For 12 crystals of 5 elements, the elastic constant C44 and elastic constant C11 were calculated in MACE with MACE-MPA-0+D3(BJ), and the table collects the results.

| crystal | C44 (GPa) | C11 (GPa) |
|---|---|---|
| Zn2Cd2TeSe2S (P3m1) | 14.2 | 71 |
| ScNbSiGeO8 (I-4m2) | 70.0 | 350 |
| Na2GaH4ClO4 (P4/nmm) | 19.6 | 40 |
| In3TlCdAs4Se (R3m) | 14.0 | 82 |
| GaIn3Te2SeS (P3m1) | 6.4 | 52 |
| Ba6Na2BiAsO12 (R-3) | 37.4 | 138 |
| In2Tl2CdAs4Se (R3m) | 11.7 | 77 |
| MgTiCdSnO6 (R3) | 51.1 | 285 |
| Ba6Na2TaBiO12 (R-3) | 39.1 | 137 |
| Hf4Ti2SiGeO16 (P-4m2) | 44.4 | 369 |
| Na2ScH4ClO4 (P4/nmm) | 17.8 | 31 |
| AlIn7Te2Se3S3 (P3m1) | 9.3 | 61 |

The elastic constant C11 ranged from 31 GPa for Na2ScH4ClO4 to 369 GPa for Hf4Ti2SiGeO16. On the whole, the elastic constant C44 rose with the elastic constant C11, though not in every case. A counterexample was In2Tl2CdAs4Se compared with Na2GaH4ClO4. Its elastic constant C11 of 77 GPa exceeded the 40 GPa of Na2GaH4ClO4, but its elastic constant C44 of 11.7 GPa was lower than the 19.6 GPa of Na2GaH4ClO4. Across the table, the 5 crystals that contain selenium had a mean elastic constant C11 of 69 GPa, and the others one of 193 GPa.